Ionisation energy, band gap and electron affinity for films that contain antimony

This table holds 6 films that contain antimony. Its columns give the ionisation energy, band gap and electron affinity. All values came from PBE+D3 calculations in VASP. A prior relaxation with PBE supplied the crystal structures.

```
crystal               crystal structure                     film  ionisation energy (eV)  band gap (eV)  electron affinity (eV)
CdSbS2Cl(001)                      Pnma                   19.2 Å                     5.4           0.91                   4.505
Al3InSb2P2(010)                      Cm                   10.6 Å                     5.1           0.85                   4.287
Al5Ga5In5Sb6As9(010)                  –  10 Å, Sb at the surface                     4.4           0.27                   4.076
Ga2SbAs(11-20)                      R3m                    8.5 Å                     4.7           0.76                   3.965
GaInSbAs(11-20)                    P3m1                    8.7 Å                     4.9           0.89                   3.964
InSb(110)                   zinc blende                    9.4 Å                     4.6           0.70                   3.871
```

- Of all the crystals, CdSbS2Cl(001) reached the largest band gap: 0.91 eV. Al5Ga5In5Sb6As9(010) had the smallest band gap: 0.27 eV.
- We saw a tendency in the table. Where the band gap was larger, the ionisation energy was mostly higher too.
- An exception appeared with GaInSbAs(11-20). Its band gap of 0.89 eV exceeded the 0.85 eV of Al3InSb2P2(010). Its ionisation energy of 4.9 eV was nonetheless lower than that of Al3InSb2P2(010), which was 5.1 eV.